### Change in volume per atom and distance to the site's neighbours for point defects in crystals that contain germanium

This data set lists the change in volume per atom and distance to the site's neighbours of 11 point defects in crystals that contain germanium. All values were calculated with CHGNet 0.3.0 in the chgnet package.

```
crystal   crystal structure                                             defect  change in volume (%)  mean distance to neighbours (Å)
Hf2GeO6                C222                                            4.17% N                 −4.22                            1.969
Ge3Sn                  P3m1                                             25% Ga                 −2.35                            2.528
Si13Ge                  R3m                          P-doped, cell of 42 atoms                 −0.35                            2.358
CaPd2Ge2             I4/mmm                                             25% Ga                  0.27                            2.549
MnCo2Ge             Heusler                                             25% Ni                  0.41                            2.500
Pt8Si7Ge                 Pm                                           7.14% As                  0.91                            2.727
BaTiGe               P4/nmm  12.5% In, −1.6% biaxial strain in the (001) plane                  1.06                            2.880
Si4Ge5Sn                 Cm                         Sb-doped, cell of 30 atoms                  1.98                            2.692
MnCoGe2              P6/mmm                         Pd-doped, cell of 36 atoms                  2.33                            2.636
Nb3Ge                 Pm-3n                                             25% Bi                  3.60                            3.021
MoGe2                  Pnma                                           12.5% Sb                  3.93                            3.007
```

The largest change in volume per atom in the table belongs to MoGe2 with 12.5% Sb (3.93 %), and the smallest to Hf2GeO6 with 4.17% N (−4.22 %). Crystals with a larger distance to the site's neighbours generally also have a larger change in volume per atom, although the pattern is not without exceptions. The trend does not hold for Pt8Si7Ge with 7.14% As and Pd-doped MnCoGe2. Although Pt8Si7Ge with 7.14% As has the larger distance to the site's neighbours of the two (2.727 Å versus 2.636 Å), its change in volume per atom of 0.91 % is smaller than that of Pd-doped MnCoGe2 (2.33 %).